For this report, 13 crystals that contain phosphorus were studied. Their minimum direct gap, formation energy and volume per atom, as calculated with r2SCAN in VASP, are shown in the table. The mean atomic mass is included for comparison. It is found from the formula rather than from the calculations.

| crystal | minimum direct gap (eV) | mean atomic mass (u) | formation energy (eV/atom) | volume per atom (Å³) |
|---|---|---|---|---|
| BaHfP2O8 (P-3m1) | 5.253 | 42.15 | -3.174 | 14.89 |
| Al3InPN3 (Pm) | 0.222 | 33.60 | -0.930 | 13.71 |
| ScZn2PN4 (I-4) | 3.562 | 32.84 | -0.918 | 11.35 |
| Al3InAs2P2 (Pm) | 1.870 | 50.94 | -0.598 | 22.86 |
| Al4SbP2N (P-4m2) | 0.488 | 38.21 | -0.548 | 19.07 |
| AlGa2As2P (P3m1) | 1.541 | 57.87 | -0.542 | 21.95 |
| Al3In2As4P (Cm) | 1.561 | 64.12 | -0.531 | 24.42 |
| Ga6SbAs3P2 (Cm) | 0.561 | 68.90 | -0.394 | 22.82 |
| In6As5P (Pm) | 0.213 | 91.21 | -0.386 | 28.02 |
| ZnGeP2 (I-42d) | 1.632 | 49.99 | -0.286 | 19.87 |
| CdSiP2 (P-4m2) | 0.830 | 50.61 | -0.177 | 21.23 |
| SnAsPS6 (R3) | 0.853 | 46.33 | -0.073 | 20.70 |
| GaSbAsP (R3m) | 0.873 | 74.34 | -0.048 | 28.67 |

Among these crystals, the volume per atom is largest for GaSbAsP (28.67 Å³) and smallest for ScZn2PN4 (11.35 Å³). The mean atomic mass and the volume per atom seem to follow each other: in most cases, a crystal with a higher mean atomic mass also has a larger volume per atom.

BaHfP2O8 departs from this tendency: its mean atomic mass is higher than that of Al4SbP2N (42.15 u against 38.21 u), yet its volume per atom is smaller (14.89 Å³ against 19.07 Å³). The mean volume per atom is 14.71 Å³ for the 3 crystals that contain nitrogen and 22.54 Å³ for the others.